Table of elastic constant C44 and Young's modulus for crystals of three elements

Using MACE-MPA-0 as implemented in MACE, the elastic constant C44 and Young's modulus were computed for 13 crystals of three elements. The table summarizes these values.

```
crystal	structure	C44 (GPa)	Young's modulus (GPa)
Ti2Nb3N5	R-3m	181	318.36
FeCoNi6	P4/mmm	139	272.35
FeNi6Pt	Fm-3m	132	248.75
Ti3InN4	Pm-3m	113	323.56
TiAlCu	I4mm	99	168.63
GaFe3C	Pm-3m	89	273.09
NaTa2O6	Fd-3m	66	137.99
PaBaO3	cubic perovskite	43	132.76
MgSiAs2	I-42d	38	67.39
GdSeS	P4/nmm	37	95.04
Mg6TeS5	P3m1	14	41.69
Ag2HgO2	I4/mmm	11	40.47
RbAu3Se2	P-3m1	7	9.61
```

Crystals with a higher Young's modulus tend to have a higher elastic constant C44 as well, although the relation is not strict. Not every pair follows this rule. With 323.56 GPa against 272.35 GPa, Ti3InN4 has a higher Young's modulus than FeCoNi6, but its elastic constant C44 is lower: 113 GPa compared with 139 GPa. The 3 crystals that contain titanium have a mean elastic constant C44 of 131 GPa, compared with 58 GPa for the others.